This table gives the density and density of states near the Fermi level of 16 crystals that contain molybdenum. All values were calculated with r2SCAN+D3(BJ)+SOC using the unnamed code.

```
crystal    structure  density (g/cm³)  DOS within 0.2 eV of the Fermi level (states/eV per atom)
W2Mo3         I4/mmm            14.00                                                       0.48
Ta2Mo3        I4/mmm            13.31                                                       0.52
HfMoN2         P-6m2            11.78                                                       0.55
Al2WMo5        P-4m2             9.95                                                       0.43
Nb2Mo3        I4/mmm             9.68                                                       0.52
NbMo            Cmmm             9.55                                                       0.58
Mo2C            Pnnm             9.21                                                       0.54
Mo3B2         P4/mbm             9.15                                                       0.46
Al2RuMo5       P-4m2             8.95                                                       0.55
HfTi2MoN4       Pmm2             8.84                                                       0.47
Nb2MoCN2      I4/mmm             8.39                                                       0.51
ZrMoN2         P-6m2             8.25                                                       0.36
Ti2RuMoN2       Imm2             7.77                                                       0.35
TiMoN2         P-6m2             7.43                                                       0.55
Ti2NbMoN2       Imm2             6.96                                                       0.61
Ti2VMoN2        Imm2             6.41                                                       0.63
```

Within this set, the density and the density of states near the Fermi level vary without any evident connection.